### Computed formation energy and mean nearest-neighbour distance across crystals of space group Cmcm

The table below lists the formation energy and mean nearest-neighbour distance of 9 crystals of space group Cmcm, all calculated with SevenNet-l3i5+D3(BJ) in SevenNet.

| crystal | formation energy (eV/atom) | mean nearest-neighbour distance (Å) |
|---|---|---|
| MgTi2O5 | -3.03 | 1.8936 |
| Na3TiF8 | -2.90 | 1.9972 |
| BaScIO2 | -2.84 | 2.4700 |
| LiTaO3 | -2.55 | 1.9107 |
| MgGeO3 | -2.11 | 1.9399 |
| Ca4BiAsO | -1.67 | 2.6267 |
| LiBiSCl2 | -1.23 | 2.5339 |
| AgBiSCl2 | -0.73 | 2.6571 |
| CuBiSCl2 | -0.70 | 2.5547 |

In most cases, a crystal with a higher formation energy also has a larger mean nearest-neighbour distance. Against this trend, LiTaO3 has a higher formation energy than Na3TiF8 (-2.55 eV/atom and -2.90 eV/atom), but a mean nearest-neighbour distance that is smaller, 1.9107 Å as opposed to 1.9972 Å.

Further, the mean nearest-neighbour distance of MgGeO3 (1.9399 Å) is smaller than that of BaScIO2 (2.4700 Å), even though MgGeO3 has the higher formation energy of the two, with -2.11 eV/atom against -2.84 eV/atom. With -0.70 eV/atom, CuBiSCl2 shows the highest formation energy of the set, whereas MgTi2O5, at -3.03 eV/atom, shows the lowest formation energy. Averaged over the 3 crystals that contain sulfur, the formation energy is -0.89 eV/atom. For the remaining crystals the mean is -2.52 eV/atom.